The table lists Fermi velocity, longitudinal speed of sound and Debye temperature for 8 crystals with the Heusler structure. All values are calculated with PBE in GPAW.

```
crystal,mean Fermi velocity (×10⁵ m/s),longitudinal speed of sound (km/s),elastic Debye temperature (K)
Li2LaIn,3.64,3.92,272.76
TaWMo2,7.12,5.38,373.20
LiTaRu2,3.90,4.98,337.36
LiCrRu2,3.43,5.94,421.55
FeRu2Sn,3.66,5.56,394.30
Li2LaPb,5.67,3.32,225.75
Al2CoPt,6.39,5.38,396.57
ZrCdCu2,5.38,4.68,322.73
```

Fermi velocity ranges from 3.43 ×10⁵ m/s for LiCrRu2 to 7.12 ×10⁵ m/s for TaWMo2. Between longitudinal speed of sound and Fermi velocity there is no clear trend in these data. Averaged over the 3 crystals that contain ruthenium, Fermi velocity is 3.66 ×10⁵ m/s. The remaining crystals average 5.64 ×10⁵ m/s.